Crystals of two elements, volumes per atom

This table holds the calculated volumes per atom of 9 crystals of two elements. The calculations were done in GPAW 26.7.0 at the SCAN level. The mean atomic mass in the table is not a calculated result. It follows directly from the formula.

| crystal | structure | volume per atom (Å³) | mean atomic mass (u) |
|---|---|---|---|
| TaRu | CsCl type | 15.46 | 141.01 |
| NbW | rock salt | 18.70 | 138.37 |
| CdSe | wurtzite | 28.56 | 95.69 |
| SnSe2 | CdI2 type | 27.43 | 92.22 |
| ZnS | wurtzite | 19.39 | 48.72 |
| CuO | NiAs type | 9.34 | 39.77 |
| AlO | CsCl type | 10.26 | 21.49 |
| SiC | P6_3mc | 10.36 | 20.05 |
| BN | wurtzite | 5.85 | 12.41 |

Of all crystals here, BN comes out with the smallest volume per atom, 5.85 Å³. At the other end is CdSe, with 28.56 Å³. On the whole, a higher mean atomic mass tends to come with a larger volume per atom. TaRu and SnSe2 go against this tendency. With a mean atomic mass of 141.01 u, TaRu is above SnSe2 (92.22 u), while the volume per atom of TaRu, 15.46 Å³, is smaller than that of SnSe2, 27.43 Å³.